r2SCAN calculations in VASP gave the maximum atomic spin moment and density of states near the Fermi level listed here for 15 point defects in crystals that contain iron. The crystal structures had been relaxed with PBEsol beforehand.

```
crystal     crystal structure                               defect  max. spin moment of an atom (μB)  DOS within 0.4 eV of the Fermi level (states/eV per atom)
FeAg3C6N6               P-31m            B-doped, cell of 32 atoms                             0.817                                                       0.16
Fe2W                 P6_3/mmc                             8.33% Hf                             2.426                                                       0.93
AlFe3                   Fm-3m                               25% Sn                             2.630                                                       0.74
Fe3Sn                P6_3/mmc           Ni-doped, cell of 24 atoms                             2.662                                                       0.52
Fe6Ge2B                 P-62m         Ge vacancy, cell of 26 atoms                             2.684                                                       0.52
Fe3Ge2                  P-6m2                             16.7% Al                             2.728                                                       0.56
Fe3Co                  P4/mmm                               25% Mn                             2.774                                                       0.62
Fe3PdN                  Pm-3m                                25% O                             2.824                                                       0.65
Fe2Ni                  I4/mmm                               25% Co                             2.875                                                       0.55
FeNi2                  I4/mmm                               20% Co                             2.924                                                       0.73
FeCo                CsCl type           Be-doped, cell of 32 atoms                             2.970                                                       0.37
LiFeP                  P4/nmm  Fe-on-Li antisite, cell of 24 atoms                             3.058                                                       0.48
FeCo5                   P-6m2                               25% Mn                             3.169                                                       0.89
Li3Fe3TeO8               R-3m                              12.5% P                             3.177                                                       0.26
FePd3              Cu3Au type           Ru-doped, cell of 32 atoms                             3.498                                                       0.76
```

No clear relation between density of states near the Fermi level and maximum atomic spin moment was found in this table. At the top of the range in density of states near the Fermi level stood Fe2W with 8.33% Hf with 0.93 states/eV per atom, and at the bottom B-doped FeAg3C6N6 with 0.16 states/eV per atom.